Computed maximum atomic spin moment and gap between filled and empty levels in point defects in crystals that contain aluminium

This table holds the maximum atomic spin moment and gap between filled and empty levels of 14 point defects in crystals that contain aluminium. All values were computed in GPAW at the r2SCAN level.

\begin{tabular}{lrrrr}
\hline
crystal & crystal structure & defect & max. spin moment of an atom (μB) & gap between filled and empty levels (eV) \\
\hline
AlInP2 & P-4m2 & P vacancy (next to 4 Al), cell of 31 atoms & 0.06 & 0.00 \\
MnAl2O4 & spinel & Cu-doped, cell of 28 atoms & 4.32 & 0.00 \\
Al4Bi2O9 & Pbam & Bi vacancy, cell of 29 atoms & 0.40 & 0.00 \\
MgAl2S4 & spinel & Mg vacancy, cell of 27 atoms & 0.26 & 0.00 \\
Li3AlH6 & R-3 & Ge-doped, cell of 40 atoms & 0.19 & 0.07 \\
ScAlN2 & Cm & Mg-doped, cell of 24 atoms & 0.18 & 0.09 \\
Al4SbAs2P & Pm & P vacancy, cell of 31 atoms & 0.10 & 0.14 \\
Sc5Al3N8 & P-6m2 & 12.5\% C & 0.23 & 0.18 \\
Al2AsP & P-4m2 & As vacancy, cell of 31 atoms & 0.05 & 0.21 \\
Al3As2P & P3m1 & Fe-doped, cell of 24 atoms & 3.53 & 0.37 \\
Mg2AlIN2 & I-4m2 & I vacancy, cell of 29 atoms & 0.01 & 0.45 \\
ScAlO3 & R3c & Sn-doped, cell of 40 atoms & 0.22 & 0.66 \\
Sc2AlInO6 & R3 & In vacancy, cell of 39 atoms & 0.40 & 0.74 \\
AlBN2 & P3m1 & N vacancy (next to 1 B), cell of 35 atoms & 0.12 & 1.34 \\
\hline
\end{tabular}

There is no clear connection here between the maximum atomic spin moment and the gap between filled and empty levels.